**Volume per atom and band gap of crystals of space group I-4m2**

Let's look at 17 crystals of space group I-4m2. We use SIESTA 5.4.2 with PW91 to calculate their volume per atom and band gap, and the table sums them up. Unlike the other columns, the mean atomic mass follows from the formula rather than from the calculations.

| crystal | mean atomic mass (u) | volume per atom (Å³) | band gap (eV) |
|---|---|---|---|
| CdHg4Te5 | 155 | 36.59 | 0.0 |
| GeBiSbTe4 | 131 | 34.04 | 0.0 |
| GeSb2Te4 | 118 | 32.70 | 0.0 |
| CdHg4Se5 | 131 | 30.64 | 0.0 |
| AlIn2SbAs2 | 88 | 29.68 | 0.0 |
| GeSb2Se4 | 90 | 27.26 | 0.0 |
| CdHg4S5 | 108 | 26.89 | 0.0 |
| ZnCd2S3 | 64 | 24.15 | 1.3 |
| Si9Ge | 33 | 21.04 | 0.6 |
| Si9C | 26 | 18.44 | 0.0 |
| ZrTiO4 | 34 | 13.16 | 2.2 |
| LiCr4BiO8 | 39 | 11.61 | 1.3 |
| LiCr4SbO8 | 33 | 11.36 | 1.0 |
| TiSiO4 | 23 | 10.36 | 2.1 |
| Li2NiAuO4 | 42 | 9.99 | 0.0 |
| MnCoCu2O4 | 38 | 9.90 | 0.0 |
| Li2MnCoO4 | 24 | 8.50 | 0.0 |

When the volume per atom goes up, the mean atomic mass mostly goes up with it. Take Si9C and Li2NiAuO4. The volume per atom of Si9C is larger, 18.44 Å³ against 9.99 Å³, but its mean atomic mass, 26 u, is lower than that of Li2NiAuO4, 42 u. If we split the table, the 7 crystals that contain oxygen average 10.70 Å³ in volume per atom, while the rest average 28.14 Å³. PW91 usually gives volumes slightly larger than measured, and so densities slightly too low.